Crystals that contain zinc compared by elastic constant C44 and shear modulus

Listed here are 17 crystals that contain zinc together with their elastic constant C44 and shear modulus, each obtained from a PET-OMat-S calculation in UPET.

| crystal | C44 (GPa) | shear modulus (GPa) |
|---|---|---|
| Zn5Hg3Te8 (P3m1) | 16 | 18 |
| Zn3Hg5Se7S (R3m) | 17 | 18 |
| Zn3Hg3TeSe3S2 (P31m) | 17 | 20 |
| ZnHgSe2 (P6_3mc) | 17 | 19 |
| CdZnS2 (R3m) | 21 | 24 |
| Zn6AsP3 (R-3m) | 22 | 24 |
| ZnCd4TeS4 (I-4m2) | 24 | 18 |
| Zn8Se3S5 (P3m1) | 27 | 31 |
| MgZnSe2 (I-42d) | 29 | 21 |
| Zn3Cu3P4 (P-43m) | 32 | 26 |
| ZnCoO2 (P3m1) | 32 | 35 |
| CaZnNiP2 (I-4m2) | 33 | 28 |
| SrZnCuGe2 (I-4m2) | 34 | 35 |
| ZnRhIrGe (F-43m) | 59 | 46 |
| TiZnNiCu (P4mm) | 66 | 38 |
| Zn2CoAu (P4/mmm) | 68 | 40 |
| Zn2Ni3O5 (R-3m) | 70 | 75 |

On the whole, the elastic constant C44 follows the shear modulus. Where the shear modulus is higher, the elastic constant C44 is usually higher too. Compare Zn3Hg3TeSe3S2 with ZnCd4TeS4. The former has the higher shear modulus, 20 GPa against 18 GPa, but its elastic constant C44 is lower, 17 GPa against 24 GPa.